### Computed work function, maximum atomic spin moment, density of states near the Fermi level and mean nearest-neighbour distance across films with (001) faces that contain copper

Calculated work function, maximum atomic spin moment, density of states near the Fermi level and mean nearest-neighbour distance are given for 7 films with (001) faces that contain copper, using PBE as implemented in VASP 6.6.1.

| crystal | crystal structure | film | work function (eV) | max. spin moment of an atom (μB) | DOS within 0.2 eV of the Fermi level (states/eV per atom) | mean nearest-neighbour distance (Å) |
|---|---|---|---|---|---|---|
| FeNiCuO3(001) | – | 13 Å, Cu at the surface | 4.636 | 3.8 | 0.5 | 2.0569 |
| FeNiCu3(001) | – | 11 Å, Fe at the surface | 4.005 | 2.9 | 0.7 | 2.4701 |
| CoCu2(001) | – | 11 Å, Co at the surface | 4.818 | 1.9 | 0.9 | 2.5437 |
| Fe3Cu2(001) | – | 9 Å, Cu at the surface | 4.434 | 2.5 | 0.9 | 2.4602 |
| Co3Cu2(001) | Immm | 12.6 Å | 4.440 | 1.7 | 1.0 | 2.4512 |
| Ni2Cu3(001) | Immm | 19.0 Å | 4.520 | 0.4 | 1.0 | 2.4735 |
| AlCo2Cu2(001) | I4/mmm | 21.9 Å | 4.460 | 0.9 | 1.1 | 2.4612 |

We find the lowest density of states near the Fermi level for FeNiCuO3(001), 0.5 states/eV per atom, and the highest for AlCo2Cu2(001), 1.1 states/eV per atom. Crystals with a larger maximum atomic spin moment tend to have a lower density of states near the Fermi level. An exception is AlCo2Cu2(001), whose maximum atomic spin moment of 0.9 μB exceeds that of Ni2Cu3(001) (0.4 μB), yet whose density of states near the Fermi level (1.1 states/eV per atom) is higher than that of Ni2Cu3(001) (1.0 states/eV per atom). Among the 3 crystals that contain iron, the mean density of states near the Fermi level is 0.7 states/eV per atom. For all others it is 1.0 states/eV per atom.